This entry collects distance to the site's neighbours and change in volume per atom for 14 iodine-doped crystals. None of the values is measured: I calculated all of them in MACE with MACE-MPA-0.

| crystal | crystal structure | defect | mean distance to neighbours (Å) | change in volume (%) |
|---|---|---|---|---|
| VTl3Se4 | I-43m | I-doped, cell of 32 atoms | 2.630 | 3.46 |
| Ti3Se4 | P6_3/m | I-doped, cell of 28 atoms | 2.838 | 0.87 |
| Cu2ZnSnS4 | I-4 | I-doped, cell of 32 atoms | 2.844 | 3.15 |
| MnSe | Immm | I-doped, +2% biaxial strain in the (11-20) plane, cell of 36 atoms | 2.930 | 1.14 |
| MnZn2Te3 | Imm2 | I-doped, cell of 36 atoms | 2.938 | 0.66 |
| Ag2S | Cmcm | I-doped, cell of 24 atoms | 2.964 | 3.95 |
| Cs2AgBiBr6 | Fm-3m | I-doped, cell of 30 atoms | 2.988 | 1.24 |
| Hf5Te4 | I4/m | I-doped, cell of 27 atoms | 3.031 | -0.15 |
| GaInSe2 | P4/mmm | I-doped, cell of 32 atoms | 3.083 | 3.03 |
| AuGe2SbTe5 | P3m1 | I-doped, cell of 36 atoms | 3.174 | 1.44 |
| CdHg2Te3 | P3m1 | I-doped, cell of 24 atoms | 3.196 | 2.53 |
| Sb2As2Te5Se | Cm | I-doped, cell of 30 atoms | 3.250 | 1.87 |
| PbTe | rock salt | I-doped, cell of 32 atoms | 3.423 | 1.39 |
| LaClO | P4/nmm | I-doped, cell of 48 atoms | 3.598 | 1.93 |

In this table the distance to the site's neighbours and the change in volume per atom show no clear relation.